**A look at the elastic constant C13, Debye temperature and elastic constant C33 of crystals that contain molybdenum**

Using UPET and PET-OMat-S, I worked out the elastic constant C13, Debye temperature and elastic constant C33 of 9 crystals that contain molybdenum. The results are gathered in the table.

| crystal | structure | C13 (GPa) | elastic Debye temperature (K) | C33 (GPa) |
|---|---|---|---|---|
| Ti2NbAl12Mo | P4/mmm | 57.1 | 596.13 | 231.83 |
| NbMoGe4 | P4/mmm | 65.0 | 465.50 | 288.72 |
| Ti2NbMoC4 | R3m | 183.4 | 766.83 | 471.91 |
| VMoP2 | P3m1 | 141.2 | 625.36 | 408.76 |
| TaWMo2N2 | P4mm | 189.0 | 478.77 | 497.57 |
| TiWMoC2 | R3m | 176.5 | 502.38 | 384.84 |
| CsMo2BiO8 | P-3m1 | 11.2 | 189.71 | 21.12 |
| RuMoN2 | P6_3/mmc | 157.6 | 541.80 | 562.09 |
| TiV2MoN4 | P3m1 | 169.4 | 905.39 | 758.68 |

The highest elastic constant C33 in the table belongs to TiV2MoN4, at 758.68 GPa, and the lowest to CsMo2BiO8, at 21.12 GPa. The elastic constant C33 and the elastic constant C13 largely move in step: the higher the one, the higher the other, as a rule. RuMoN2 and Ti2NbMoC4 break the pattern. With 562.09 GPa, RuMoN2 has the higher elastic constant C33 (against 471.91 GPa for Ti2NbMoC4), while its elastic constant C13 of 157.6 GPa is lower than the 183.4 GPa of Ti2NbMoC4. Likewise, TiV2MoN4 has a higher elastic constant C33 than TaWMo2N2 (758.68 GPa and 497.57 GPa), while the elastic constant C13 of TiV2MoN4, 169.4 GPa, is lower than the 189.0 GPa of TaWMo2N2. Splitting the table in two, I get a mean elastic constant C33 of 606.11 GPa for the 3 crystals that contain nitrogen and of 301.20 GPa for the rest.